For each of 8 crystals of space group P4/mmm that contain nitrogen, the table records the density and volume per atom as calculated with PBE in VASP.

```json
[
  {"crystal": "BN", "density (g/cm³)": 2.15, "volume per atom (Å³)": 9.6},
  {"crystal": "TaZnAl2N4", "density (g/cm³)": 6.96, "volume per atom (Å³)": 10.6},
  {"crystal": "ZrZnN", "density (g/cm³)": 6.55, "volume per atom (Å³)": 14.4},
  {"crystal": "Ti2BN", "density (g/cm³)": 5.00, "volume per atom (Å³)": 10.0},
  {"crystal": "CaZr2N2", "density (g/cm³)": 4.87, "volume per atom (Å³)": 17.1},
  {"crystal": "Ga3SbN2", "density (g/cm³)": 6.46, "volume per atom (Å³)": 15.4},
  {"crystal": "LiGeN", "density (g/cm³)": 4.16, "volume per atom (Å³)": 12.4},
  {"crystal": "ScGaN", "density (g/cm³)": 4.97, "volume per atom (Å³)": 14.3}
]
```

Across the table, the volume per atom does not follow the density in any evident way. Mean atomic mass divided by volume per atom gives the density. If mass is expressed in u and volume in Å³, the quotient multiplied by 1.6605 is the density in g/cm³. Ti2BN and ScGaN have almost the same density (5.00 g/cm³ and 4.97 g/cm³), but their volumes per atom differ clearly: 10.0 Å³ against 14.3 Å³. In this table the largest volume per atom belongs to CaZr2N2 (17.1 Å³) and the smallest to BN (9.6 Å³).